Computed Debye temperature and estimated Vickers hardness across crystals that contain arsenic

For 14 crystals that contain arsenic, the table gives Debye temperature and estimated Vickers hardness. The values come from GFN1-xTB calculations that I run in tblite.

| crystal | structure | elastic Debye temperature (K) | estimated Vickers hardness (GPa) |
|---|---|---|---|
| In4AsP3 | Cm | 238 | 3.3 |
| Al2Ga2SbAs2P | Ama2 | 282 | 3.9 |
| Al4As3N | Pmm2 | 352 | 4.6 |
| Al2AsP | I-42d | 395 | 5.1 |
| Al7As2P3N2 | Imm2 | 415 | 4.8 |
| Ga3InAs2P2 | Pm | 299 | 4.8 |
| Al4As3P | Pmm2 | 353 | 4.6 |
| Al4GaAs4P | R3m | 334 | 4.6 |
| AlGa2In3As3P3 | P31m | 268 | 3.9 |
| Al2AsP | Cm | 391 | 5.0 |
| Al8As7P | P3m1 | 335 | 4.4 |
| In5AsP4 | Cm | 245 | 3.5 |
| Al5As3P2 | Imm2 | 377 | 4.9 |
| AlGa3In2As3P3 | P1 | 292 | 4.4 |

The estimated Vickers hardness ranges from 3.3 GPa for In4AsP3 up to 5.1 GPa for Al2AsP (I-42d). Crystals with a higher estimated Vickers hardness mostly have a higher Debye temperature as well, though not without exception. Compare Ga3InAs2P2 with Al4As3N. The estimated Vickers hardness is 4.8 GPa for Ga3InAs2P2 and 4.6 GPa for Al4As3N. The Debye temperature is 299 K and 352 K. So Ga3InAs2P2 has the higher estimated Vickers hardness and yet the lower Debye temperature. One more counterexample involves Al7As2P3N2 and Al2AsP (Cm). For Al7As2P3N2 the estimated Vickers hardness is 4.8 GPa, and for Al2AsP (Cm) it is 5.0 GPa, so Al2AsP (Cm) has the higher estimated Vickers hardness, but the Debye temperature of Al2AsP (Cm) (391 K) is lower than that of Al7As2P3N2 (415 K). The crystals that contain aluminium (11 of them) have a mean estimated Vickers hardness of 4.6 GPa, the others one of 3.9 GPa.